### Crystals of space group Pa-3 and their calculated density, formation energy and volume per atom

For 7 crystals of space group Pa-3, we calculated the density, formation energy and volume per atom with PBEsol, using VASP 6.6.1, and collect the results in the following table. The mean atomic mass in the table is not a result of the calculations. It follows directly from the chemical formula.

\begin{tabular}{lrrrr}
\hline
crystal & density (g/cm³) & mean atomic mass (u) & formation energy (eV/atom) & volume per atom (Å³) \\
\hline
PtAs2 & 10.70 & 115.0 & -0.550 & 17.8 \\
PdTe2 & 8.45 & 120.5 & -0.336 & 23.7 \\
PdAs2 & 7.93 & 85.4 & -0.358 & 17.9 \\
NiAs2 & 7.44 & 69.5 & -0.291 & 15.5 \\
PdS2 & 5.66 & 56.8 & -0.304 & 16.7 \\
SiAs2 & 5.39 & 59.3 & -0.015 & 18.3 \\
CoS2 & 5.20 & 41.0 & -0.518 & 13.1 \\
\hline
\end{tabular}

The largest volume per atom in the table belongs to PdTe2, with 23.7 Å³, and the smallest volume per atom to CoS2, with 13.1 Å³. Looking down the table, one sees that the volume per atom mostly follows the mean atomic mass: crystals with a higher mean atomic mass usually have a larger volume per atom. The trend does not hold for PtAs2 and SiAs2. Although PtAs2 has the higher mean atomic mass of the two (115.0 u against 59.3 u), its volume per atom is smaller than that of SiAs2 (17.8 Å³ against 18.3 Å³). Consider NiAs2 15.5 Å³, PdAs2 17.9 Å³, PtAs2 17.8 Å³. Here one element is exchanged for the one below it in the same group, but the volume per atom does not follow a single direction. Averaged over the 3 crystals that contain palladium, the volume per atom is 19.4 Å³. For the others, the mean is 16.2 Å³.